The values below are lattice parameter a and density of 6 crystals of space group R3 that contain platinum, computed with PET-MAD-S 1.6 as implemented in UPET.

```
crystal,a (Å),density (g/cm³)
Ni3PtSi4,6.62,8.325
Co3PtSi3Ge,6.39,9.255
Al4NiPt3,6.80,11.155
PtBiSb,9.39,11.921
Pt4Pb7Sb,9.40,12.748
Pt4Bi7Sb,9.48,12.850
```

In this table, density and lattice parameter a tend to rise together. Co3PtSi3Ge has a higher density than Ni3PtSi4 (9.255 g/cm³ against 8.325 g/cm³), yet its lattice parameter a is smaller: 6.39 Å against 6.62 Å. For the 3 crystals that contain antimony, the mean lattice parameter a comes to 9.42 Å. The remaining crystals average 6.60 Å. The largest lattice parameter a in the table belongs to Pt4Bi7Sb (9.48 Å), the smallest to Co3PtSi3Ge (6.39 Å).